We calculated band gaps for 9 crystals of space group I4_1/amd that contain oxygen with revTPSS, using VASP, and put the results in the table below. The atomic positions and cells were relaxed with r2SCAN first. Just to be clear, the mean atomic mass comes from the formula, not from the calculations.

```
crystal  band gap (eV)  mean atomic mass (u)
TaO2             0.000                 70.98
VO2              0.000                 27.65
WO2              0.000                 71.95
TiO2             2.221                 26.62
BiVO4            2.664                 53.99
ScVO4            2.773                 26.65
YVO4             3.084                 33.97
LaVO4            3.217                 42.31
ZrHfO4           3.572                 55.62
```

Look at ScVO4 2.773 eV, YVO4 3.084 eV, LaVO4 3.217 eV. Only one element changes, going down the group, and band gap goes up steadily. If you try to line up mean atomic mass against band gap here, no pattern really shows up.